The table below lists volume per atom and bulk modulus for 14 crystals of four elements, all calculated with PET-MAD-S 1.6 in UPET.

| crystal | volume per atom (Å³) | bulk modulus (GPa) |
|---|---|---|
| Al2Ga2Sb3As (R3m) | 27.5 | 55 |
| Al3Ga3AsN5 (P3m1) | 12.4 | 158 |
| Ba3SrSi4N8 (Cm) | 14.9 | 100 |
| Al2CuAgTe4 (Aem2) | 29.2 | 47 |
| Zn6TeSe3S2 (P3m1) | 22.6 | 62 |
| Li4La4SiGe5 (Cm) | 21.7 | 57 |
| AlGa2BAs4 (Pm) | 20.3 | 76 |
| AlSbPN (R3m) | 18.7 | 79 |
| Cu2AuPdSn4 (P2/m) | 20.2 | 83 |
| HfSi3Ge2C2 (Cm) | 14.8 | 125 |
| Pd3PtSi3Ge (Pm) | 15.2 | 147 |
| PtSnTe2S2 (Cm) | 26.9 | 38 |
| Cs2LiAsBr6 (P4/mmm) | 32.4 | 18 |
| RbKCu6S4 (Cm) | 18.3 | 47 |

- The bulk modulus is highest for Al3Ga3AsN5, at 158 GPa, and lowest for Cs2LiAsBr6, at 18 GPa.
- In most cases a higher bulk modulus goes along with a smaller volume per atom.
- The trend breaks for Zn6TeSe3S2 and RbKCu6S4. With 62 GPa against 47 GPa, the bulk modulus of Zn6TeSe3S2 is higher, while its volume per atom of 22.6 Å³ is larger than the 18.3 Å³ of RbKCu6S4.
- If we split the table, the 3 crystals that contain nitrogen come to 112 GPa on average for bulk modulus, and the remaining ones to 69 GPa.